Below are the refractive index at 193 nm, onset of strong absorption and reflectance at 589 nm for 10 crystals of four elements, calculated with r2SCAN (shifted to the G0W0@r2SCAN gap) as implemented in VASP. The mean atomic mass is included for reference and follows from the formula, not from any calculation.

```
crystal       structure  refractive index at 193 nm  onset of absorption above 10 per μm (eV)  mean atomic mass (u)  reflectance at 589 nm (%)
Mg3BeGe4P8           C2                         2.2                                      2.95                    39                      27.34
Sc2In2N3F3           C2                         2.0                                      3.71                    42                      15.04
Mg2GaAgS4         I-42m                         2.6                                      4.61                    44                      13.95
SrCaSn2O6        P4/mmm                         2.1                                      5.78                    46                       8.97
CuBSeS       I2_12_12_1                         2.5                                      3.29                    46                      25.68
Sc2In2P3F3           C2                         1.5                                      2.36                    47                      28.05
AlGa4In3N8           Pm                         2.5                                      3.28                    48                      19.63
AlGa4In3P8           Pm                         2.1                                      3.33                    56                      26.99
ZrTiPb2O6        P4/mmm                         2.4                                      4.22                    65                      18.99
AlGa4In3As8          Pm                         1.7                                      2.55                    78                      32.02
```

Crystals with a higher onset of strong absorption tend to have a lower reflectance at 589 nm, though the trend is not strict. One pair that goes against the trend is AlGa4In3P8 and AlGa4In3N8. The onset of strong absorption is 3.33 eV for AlGa4In3P8 and 3.28 eV for AlGa4In3N8, while the reflectance at 589 nm is 26.99 % and 19.63 %, so the reflectance at 589 nm of AlGa4In3P8 is higher despite its higher onset of strong absorption. The mean reflectance at 589 nm is 27.46 % over the 3 crystals that contain phosphorus and 19.18 % over the others. The reflectance at 589 nm increases monotonically through AlGa4In3N8 19.63 %, AlGa4In3P8 26.99 %, AlGa4In3As8 32.02 %, which differ only by one element moving down its group. Looking at the reflectance at 589 nm, the extremes are AlGa4In3As8 at 32.02 % and SrCaSn2O6 at 8.97 %.

As with any calculation of this kind, it remains open whether all of these crystals can be made, and some of them exist only on paper.